We calculate the maximum shift of a host atom and defect formation energy of 12 point defects in crystals that contain niobium. We use r2SCAN and run the calculations in the unnamed code. The table below shows the results.

```
crystal,crystal structure,defect,max. shift of a host atom (Å),defect formation energy (eV)
Nb2V2CN3,Imm2,"Nb-on-V antisite, cell of 32 atoms",0.055,0.1
Ta3NbC4,Cmmm,"Nb-on-Ta antisite (site 1 of 2), cell of 32 atoms",0.017,0.1
NbAlCo2,Heusler,"Nb vacancy, cell of 31 atoms",0.076,4.4
NbN,WC type,"B interstitial, −0.8% biaxial strain in the (0001) plane, cell of 37 atoms",0.092,4.7
NbAlO4,Pbcn,"O vacancy (next to 1 Al and 2 Nb), cell of 47 atoms",0.118,6.5
Nb3Sn,Pm-3n,"Sn-on-Nb antisite, cell of 32 atoms",0.105,0.1
HfTa2NbC4,C2/m,"Hf-on-Ta antisite, cell of 32 atoms",0.036,-0.8
NbO,Pm-3m,"H interstitial, cell of 25 atoms",0.005,-0.3
Ta5NbN3,Cm,"Ta interstitial, cell of 28 atoms",1.794,9.6
Nb4P3C,P3m1,"Nb vacancy (site 7 of 8), cell of 47 atoms",0.225,1.5
Nb2AsP,Imm2,"Cu interstitial, cell of 37 atoms",0.236,1.7
NbVN2,Pmm2,"V-on-Nb antisite, cell of 32 atoms",0.050,0.0
```

The Hf-on-Ta antisite in HfTa2NbC4 shows the lowest defect formation energy, −0.8 eV. The Ta interstitial in Ta5NbN3 shows the highest, 9.6 eV. The maximum shift of a host atom and the defect formation energy tend to rise together. A larger maximum shift of a host atom usually goes with a higher defect formation energy.

An exception is the Nb vacancy in Nb4P3C against the B interstitial in NbN. Its maximum shift of a host atom is larger (0.225 Å against 0.092 Å), yet its defect formation energy is lower (1.5 eV against 4.7 eV). Group the crystals. Those that contain carbon (4 of them) average 0.2 eV in defect formation energy. The remaining ones average 3.3 eV. The defects are neutral. Their energies are for atoms exchanged with the pure elements.